**Results for crystals that contain boron: band gap and shortest interatomic distance**

The following values of band gap and shortest interatomic distance were obtained from PBEsol calculations in the unnamed code for 6 crystals that contain boron.

```
crystal  structure  band gap (eV)  shortest distance (Å)
ReB2      P6_3/mmc            0.0                  1.817
BP       rock salt            0.0                  2.144
Mo5SiB2     I4/mcm            0.0                  2.061
BAs         P6_422            0.3                  2.112
MgB2C2        Pnnm            1.2                  1.572
BN        P4_2/mnm            4.6                  1.533
```

In most cases, the crystals with a larger shortest interatomic distance are those with a smaller band gap. An exception is found in BAs and ReB2: although the shortest interatomic distance of BAs is larger (2.112 Å against 1.817 Å), its band gap is larger than that of ReB2 (0.3 eV against 0.0 eV).

Measured band gaps are usually larger than those calculated with PBEsol.